**Films that contain palladium with their calculated maximum atomic spin moment and work function**

Below are 9 films that contain palladium with their maximum atomic spin moment and work function. The values come from LDA calculations run in VASP. The structures come from an earlier relaxation with PBEsol.

```
crystal,crystal structure,film,max. spin moment of an atom (μB),work function (eV)
CoPd(10-10),–,"9 Å, Co at the surface",1.94,5.25
CoPdGe(100),P4/nmm,8.9 Å,0.92,4.97
FePdSi4(11-20),R-3m,3.8 Å,0.51,5.00
Th5Mn4Pd6Si10(100),–,"10 Å, Mn at the surface",2.54,4.20
Co3Ni3Pd2Pt(11-20),–,"8 Å, Pt at the surface",1.93,5.19
CoNiPd2(110),Pmmm,8.5 Å,1.92,5.41
Co2Pd7(311),–,"10 Å, Co at the surface",2.07,4.94
MnPdGe(10-10),–,"10 Å, Pd at the surface",3.36,4.83
Fe2Pd7(311),–,"10 Å, Fe at the surface",3.13,4.60
```

At one end of the maximum atomic spin moment column stands MnPdGe(10-10) with 3.36 μB. At the other end stands FePdSi4(11-20) with 0.51 μB. Crystals with a larger work function tend to have a smaller maximum atomic spin moment. Compare CoPd(10-10) with CoPdGe(100). With 5.25 eV against 4.97 eV, CoPd(10-10) has the larger work function. Its maximum atomic spin moment, however, is larger, at 1.94 μB against 0.92 μB. With 4.97 eV and 4.94 eV, CoPdGe(100) and Co2Pd7(311) have almost equal work functions. Their maximum atomic spin moments, 0.92 μB and 2.07 μB, are clearly apart.